Minimum optical phonon frequency and longitudinal speed of sound for a set of crystals of space group Cm: calculated values

The table below lists the minimum optical phonon frequency and longitudinal speed of sound of 8 crystals of space group Cm, calculated with PET-OMat-S in UPET.

| crystal | min. optical phonon at Γ (cm⁻¹) | longitudinal speed of sound (km/s) |
|---|---|---|
| ZnCd2HgSe4 | 26 | 3.4 |
| Cu3AgPt | 102 | 4.0 |
| Al3Ga2As3N2 | 81 | 5.9 |
| TaNb3AsP3 | 134 | 6.4 |
| Ta2NbW3C6 | 121 | 6.6 |
| AlGa3In2N6 | 86 | 6.7 |
| ZrHf2Ti2N5 | 125 | 6.9 |
| CrAlB3 | 248 | 10.0 |

No crystal in the table exceeds the longitudinal speed of sound of CrAlB3, which is 10.0 km/s, and none falls below that of ZnCd2HgSe4, which is 3.4 km/s. A higher longitudinal speed of sound mostly goes together with a higher minimum optical phonon frequency in this table. Not every pair follows the trend, however. AlGa3In2N6 has a higher longitudinal speed of sound than TaNb3AsP3, with 6.7 km/s compared with 6.4 km/s, but its minimum optical phonon frequency of 86 cm⁻¹ is lower than the 134 cm⁻¹ of TaNb3AsP3.

It should be borne in mind that these calculations do not show whether every crystal listed can be made. Some are known only as hypothetical structures.